Calculated volume per atom and density of crystals that contain hydrogen

The table lists the volume per atom and density of 21 crystals that contain hydrogen, calculated with PBE in VASP. Of the listed quantities, the mean atomic mass is the one that does not depend on the calculations, since the formula determines it.

```json
[
  {"crystal": "LiHF2", "structure": "R-3m", "volume per atom (Å³)": 8.78, "mean atomic mass (u)": 11.5, "density (g/cm³)": 2.2},
  {"crystal": "AlH5", "structure": "F-43m", "volume per atom (Å³)": 5.03, "mean atomic mass (u)": 5.3, "density (g/cm³)": 1.8},
  {"crystal": "Na3H2", "structure": "R-3m", "volume per atom (Å³)": 18.04, "mean atomic mass (u)": 14.2, "density (g/cm³)": 1.3},
  {"crystal": "NbH5", "structure": "F-43m", "volume per atom (Å³)": 5.14, "mean atomic mass (u)": 16.3, "density (g/cm³)": 5.3},
  {"crystal": "CsH2", "structure": "Pn-3m", "volume per atom (Å³)": 44.73, "mean atomic mass (u)": 45.0, "density (g/cm³)": 1.7},
  {"crystal": "Al2H", "structure": "R3m", "volume per atom (Å³)": 12.56, "mean atomic mass (u)": 18.3, "density (g/cm³)": 2.4},
  {"crystal": "InH2F3", "structure": "P-4m2", "volume per atom (Å³)": 9.44, "mean atomic mass (u)": 29.0, "density (g/cm³)": 5.1},
  {"crystal": "Ti3H2", "structure": "P4/mmm", "volume per atom (Å³)": 12.07, "mean atomic mass (u)": 29.1, "density (g/cm³)": 4.0},
  {"crystal": "In2SiH2", "structure": "P-1", "volume per atom (Å³)": 17.19, "mean atomic mass (u)": 51.9, "density (g/cm³)": 5.0},
  {"crystal": "Mg2H3", "structure": "P6/mmm", "volume per atom (Å³)": 11.26, "mean atomic mass (u)": 10.3, "density (g/cm³)": 1.5},
  {"crystal": "K2H5", "structure": "P6mm", "volume per atom (Å³)": 29.16, "mean atomic mass (u)": 11.9, "density (g/cm³)": 0.7},
  {"crystal": "Bi3H", "structure": "P6_3/mmc", "volume per atom (Å³)": 26.49, "mean atomic mass (u)": 157.0, "density (g/cm³)": 9.8},
  {"crystal": "HfH8", "structure": "I4/mmm", "volume per atom (Å³)": 5.48, "mean atomic mass (u)": 20.7, "density (g/cm³)": 6.3},
  {"crystal": "MoH5", "structure": "P-62m", "volume per atom (Å³)": 5.29, "mean atomic mass (u)": 16.8, "density (g/cm³)": 5.3},
  {"crystal": "HgSbH4", "structure": "P4/mmm", "volume per atom (Å³)": 18.34, "mean atomic mass (u)": 54.4, "density (g/cm³)": 4.9},
  {"crystal": "BaHf3H2", "structure": "P4/mmm", "volume per atom (Å³)": 19.81, "mean atomic mass (u)": 112.5, "density (g/cm³)": 9.4},
  {"crystal": "Hf2H", "structure": "P6_3/mmc", "volume per atom (Å³)": 16.39, "mean atomic mass (u)": 119.3, "density (g/cm³)": 12.1},
  {"crystal": "MoH6", "structure": "Cm", "volume per atom (Å³)": 7.87, "mean atomic mass (u)": 14.6, "density (g/cm³)": 3.1},
  {"crystal": "SrAlH3", "structure": "cubic perovskite", "volume per atom (Å³)": 19.28, "mean atomic mass (u)": 23.5, "density (g/cm³)": 2.0},
  {"crystal": "ZrH3", "structure": "Im-3m", "volume per atom (Å³)": 7.99, "mean atomic mass (u)": 23.6, "density (g/cm³)": 4.9},
  {"crystal": "Ta3H8", "structure": "Pm-3m", "volume per atom (Å³)": 7.68, "mean atomic mass (u)": 50.1, "density (g/cm³)": 10.8}
]
```

As a tendency, a higher mean atomic mass goes with a higher density. A few crystals may depart from it. The trend does not hold for CsH2 and NbH5. Although CsH2 has the higher mean atomic mass, 45.0 u compared with 16.3 u, its density of 1.7 g/cm³ is lower than that of NbH5, 5.3 g/cm³. The heavier atoms of CsH2 do not make it denser than NbH5, because they take up more room: 44.73 Å³ per atom compared with 5.14 Å³. Ti3H2 and MoH5 also go against the tendency. The mean atomic mass of Ti3H2 is higher, 29.1 u compared with 16.8 u, but its density is lower, with 4.0 g/cm³ against 5.3 g/cm³ for MoH5. Density is mean atomic mass over volume per atom. The mean atomic mass of Ti3H2 is higher than that of MoH5, but its volume per atom of 12.07 Å³, against 5.29 Å³, is large enough to make Ti3H2 the less dense crystal. With 12.1 g/cm³, the density of Hf2H is the highest in the table. The density of K2H5, 0.7 g/cm³, is the lowest.